## Crystals that contain magnesium: band gaps

For 12 crystals that contain magnesium, we calculated the band gaps with PBE+D3(BJ) in CP2K, and the results are collected in the table below. The crystal structures used here had previously been relaxed with PBEsol. The column of mean atomic masses follows from the composition alone and required no calculation.

```
crystal    structure  band gap (eV)  mean atomic mass (u)
MgCd5          P-62m          0.000                    98
Lu2MgS4       spinel          1.717                    72
Mg4CuAs3       P-6m2          0.000                    48
MgSnO3           R32          2.295                    38
MgZn3O4           Cm          1.318                    36
MgZn2O3           R3          1.450                    34
Mg5SeS4          R3m          2.583                    33
MgZn3F8         Immm          4.065                    31
Mg4SiSnO8        I-4          2.897                    27
Mg3ZnO4       P4/mmm          2.506                    25
Mg3CdH2F6       C2/m          5.055                    25
MgF2          rutile          6.960                    21
```

A larger band gap mostly goes together with a lower mean atomic mass. For MgZn3F8 and Mg3ZnO4, the trend does not hold: the band gap is 4.065 eV for MgZn3F8 and 2.506 eV for Mg3ZnO4, whereas the mean atomic mass is 31 u and 25 u, respectively, so the mean atomic mass of MgZn3F8 is higher. A mean band gap of 5.360 eV is found for the 3 crystals that contain fluorine, and one of 1.641 eV for all others.